Maximum shift of a host atom and outward shift of the neighbours for a set of magnesium vacancies

The table lists maximum shift of a host atom and outward shift of the neighbours for 10 magnesium vacancies. All values were obtained from SevenNet-0+D3(BJ) calculations in SevenNet 0.13.0.

```
crystal    crystal structure                                                                defect  max. shift of a host atom (Å)  mean outward shift of neighbours (Å)
Mg2Pd3O8              P6_3mc                            Mg vacancy (6-fold site), cell of 25 atoms                            1.2                                 0.043
MgZnO2                  P3m1                            Mg vacancy (site 2 of 3), cell of 35 atoms                            0.4                                 0.325
Mg2HgSeS2               P3m1                   Mg vacancy (next to 3 S and 1 Se), cell of 23 atoms                            0.4                                -0.130
MgCl2              CdI2 type  Mg vacancy, +1% biaxial strain in the (0001) plane, cell of 71 atoms                            0.2                                 0.183
Mg5ZnO6                 C2/m                            Mg vacancy (site 2 of 3), cell of 35 atoms                            0.2                                 0.127
Mg2TiO4               spinel                                          Mg vacancy, cell of 27 atoms                            0.1                                 0.122
Mg2TiGeO6                 R3                            Mg vacancy (site 2 of 2), cell of 39 atoms                            0.1                                 0.109
Mg7ZnO8                 Cmmm                            Mg vacancy (site 3 of 4), cell of 63 atoms                            0.1                                 0.132
Mg3ZnO4                Pm-3m                                          Mg vacancy, cell of 31 atoms                            0.1                                 0.110
Mg4ZnO5                 R-3m                            Mg vacancy (site 1 of 2), cell of 39 atoms                            0.1                                 0.104
```

Across the set, outward shift of the neighbours spans -0.130 Å (the Mg vacancy in Mg2HgSeS2) to 0.325 Å (the Mg vacancy in MgZnO2). Within this table, outward shift of the neighbours gives little indication of maximum shift of a host atom.